**Poisson's ratio, estimated Vickers hardness and bulk modulus of crystals that contain arsenic**

For 17 crystals that contain arsenic, the table gives the Poisson's ratio, estimated Vickers hardness and bulk modulus as MACE-MPA-0 calculations in MACE 0.3.16 yield them.

```
crystal        structure  Poisson's ratio  estimated Vickers hardness (GPa)  bulk modulus (GPa)
AlB5As2P4             Cm             0.30                              9.53               133.9
AlGa2AsP2           P3m1             0.29                              6.07                82.4
Ga10SbAsP8            Pm             0.28                              5.78                74.2
Al5Ga3As7P            Cm             0.30                              5.40                78.4
Al8In2SbAs4P5         Cm             0.31                              5.25                78.9
GaAl3As4           P-43m             0.31                              5.23                79.5
Ga4SbAs2P           Pmm2             0.27                              4.92                61.2
Al5SbAs4              Cm             0.31                              4.84                74.4
Al2GaIn3As4P2         C2             0.31                              4.28                66.0
AlGa3Sb2As2         Amm2             0.28                              4.22                53.4
Al2In2SbAs2P          Pm             0.31                              3.95                60.9
AlInAs2              R3m             0.32                              3.80                62.4
In2AsP              P3m1             0.31                              3.76                58.6
GaIn5As4P2            Pm             0.31                              3.66                56.9
GaIn3As3P           Amm2             0.32                              3.66                58.2
GaIn5As5P             Cm             0.31                              3.66                55.3
In4BAsP4            Imm2             0.36                              3.48                72.8
```

In4BAsP4 has the lowest estimated Vickers hardness of the set and AlB5As2P4 the highest, with 3.48 GPa and 9.53 GPa. The estimated Vickers hardness and the bulk modulus mostly rise together in this table. Compare AlGa3Sb2As2 with In4BAsP4: the estimated Vickers hardness of AlGa3Sb2As2, 4.22 GPa, exceeds that of In4BAsP4, 3.48 GPa, yet the bulk modulus of AlGa3Sb2As2, 53.4 GPa, is lower than the 72.8 GPa of In4BAsP4. The 9 crystals that contain indium have a mean estimated Vickers hardness of 3.94 GPa, the others one of 5.75 GPa.